**Bulk modulus and Debye temperature of crystals that contain phosphorus**

Below are calculated values of bulk modulus and Debye temperature for 11 crystals that contain phosphorus. The calculations used SevenNet-l3i5 in SevenNet. Mean atomic masses are taken from the formulas.

| crystal | structure | bulk modulus (GPa) | elastic Debye temperature (K) | mean atomic mass (u) |
|---|---|---|---|---|
| Si2P2O | Cmc2_1 | 28.8 | 415 | 26.82 |
| Cd2Ge2Bi2AsP | P1 | 36.8 | 124 | 111.74 |
| BaSrZnP2 | Cmc2_1 | 44.9 | 235 | 70.46 |
| PNO | I2_12_12_1 | 48.1 | 617 | 20.33 |
| Ga7SbAs2P4 | Cm | 64.2 | 317 | 63.11 |
| Al2Ga2As3P | Fmm2 | 68.1 | 328 | 56.14 |
| Ta2NbAs2P | Pm | 136.6 | 240 | 105.94 |
| BP | zinc blende | 137.9 | 631 | 20.89 |
| ZrNiP | P-62m | 175.9 | 359 | 60.30 |
| AlB3P4 | P-43m | 186.9 | 763 | 22.91 |
| W3P2N | P-62c | 298.4 | 461 | 104.58 |

The Debye temperature is highest for AlB3P4, with 763 K. It is lowest for Cd2Ge2Bi2AsP, with 124 K. Sorting by mean atomic mass roughly sorts by Debye temperature in the opposite direction. The match is not exact. W3P2N has a higher mean atomic mass than Al2Ga2As3P, at 104.58 u against 56.14 u. Yet its Debye temperature is higher, at 461 K against 328 K. Likewise, AlB3P4 has a higher mean atomic mass than PNO, at 22.91 u compared with 20.33 u. Its Debye temperature of 763 K is nevertheless higher than the 617 K of PNO.